Results for crystals of three elements: band gaps

Using FLEUR with LDA, we obtained the band gaps of 9 crystals of three elements, listed in the table below. The crystal structures had been relaxed with r2SCAN before these calculations. No calculation was needed for the mean atomic mass, which follows from the formula.

| crystal | structure | band gap (eV) | mean atomic mass (u) |
|---|---|---|---|
| Hf2CN | Pm | 0.00 | 95.7 |
| TaWSi2 | Pmc2_1 | 0.00 | 105.2 |
| Al2CuIr | Cmme | 0.00 | 77.4 |
| SrMg2Bi2 | P-3m1 | 0.40 | 110.8 |
| Sc2InN3 | P-3m1 | 0.70 | 41.1 |
| Na3SbS4 | I-43m | 1.79 | 39.9 |
| ZrSnO4 | Cmmm | 2.05 | 45.7 |
| SnSiO4 | Cmmm | 2.14 | 35.1 |
| LaAgO2 | R-3m | 2.86 | 69.7 |

As the band gap grows, the mean atomic mass tends to fall, though not in every case. Compare LaAgO2 and Na3SbS4: the band gap is 2.86 eV for LaAgO2 and 1.79 eV for Na3SbS4, while the mean atomic mass is 69.7 u and 39.9 u. Against the tendency, the mean atomic mass of LaAgO2 is higher. Crystals that contain oxygen (3 in the table) reach a mean band gap of 2.35 eV, compared with 0.48 eV for the rest.